We look at the volume per atom, minimum optical phonon frequency and maximum zone-centre phonon frequency without LO shift of 8 crystals of space group Pm. The numbers are calculated, not measured. The method is CHGNet 0.3.0, and the program is the chgnet package.

```
crystal    volume per atom (Å³)  min. optical phonon at Γ (cm⁻¹)  max. phonon at Γ, no LO shift (cm⁻¹)
ZrWSi2O8                 10.295                               89                                882.03
GaIn3N4                  14.893                               72                                506.86
ZnCd3Se4                 28.208                               19                                164.52
LaLu2BiO6                14.722                              -42                                520.37
Ge2TeS                   25.438                              -86                                200.67
TiIr2WO8                 11.233                             -107                                678.45
TaV2SbO10                13.390                             -111                                851.29
TaV2BiO10                14.348                             -208                                938.99
```

The volume per atom is largest for ZnCd3Se4 (28.208 Å³). It is smallest for ZrWSi2O8 (10.295 Å³). The volume per atom and the maximum zone-centre phonon frequency without LO shift tend to move in opposite directions. A larger volume per atom mostly comes with a lower maximum zone-centre phonon frequency without LO shift. One exception is TaV2BiO10 against TiIr2WO8. TaV2BiO10 has the larger volume per atom (14.348 Å³ against 11.233 Å³). Yet its maximum zone-centre phonon frequency without LO shift is higher: 938.99 cm⁻¹ against 678.45 cm⁻¹. The 5 crystals that contain oxygen have a mean volume per atom of 12.798 Å³. The others have a mean of 22.846 Å³. The table lists negative phonon frequencies. By convention, a negative value here marks an imaginary frequency. The structure in this form is therefore not stable.